### Formation energy, density and volume per atom of crystals that contain silver

The table below lists the formation energy, density and volume per atom of 12 crystals that contain silver, calculated with PBE in VASP.

```
crystal       structure  formation energy (eV/atom)  density (g/cm³)  volume per atom (Å³)
Ag2Au3Bi            R32                        0.02             13.9                20.170
AlFeNiAg          F-43m                       -0.01              7.5                13.800
In4Ni6AgPd         Pmm2                       -0.02              8.4                16.983
CdAg2              Immm                       -0.05              9.6                18.873
Ag2GePbS4          C2/m                       -0.15              6.4                20.333
Ce4Cu2AgAu         Pmmm                       -0.19              9.3                22.156
MgScTlAg          F-43m                       -0.25              7.5                21.111
FeAgTeO             R3m                       -0.26              6.5                19.658
InAgSeS      I2_12_12_1                       -0.43              5.1                26.975
AgCl        zinc blende                       -0.47              4.3                27.708
CrAg6SiO8            R3                       -1.01              5.9                15.163
LaTi2AgO6        P4/mmm                       -2.74              6.1                11.988
```

Knowing the volume per atom of a crystal in this table says little about its density. The density is the mean atomic mass divided by the volume per atom. With the mass in u and the volume in Å³, multiplying by 1.6605 gives the density in g/cm³.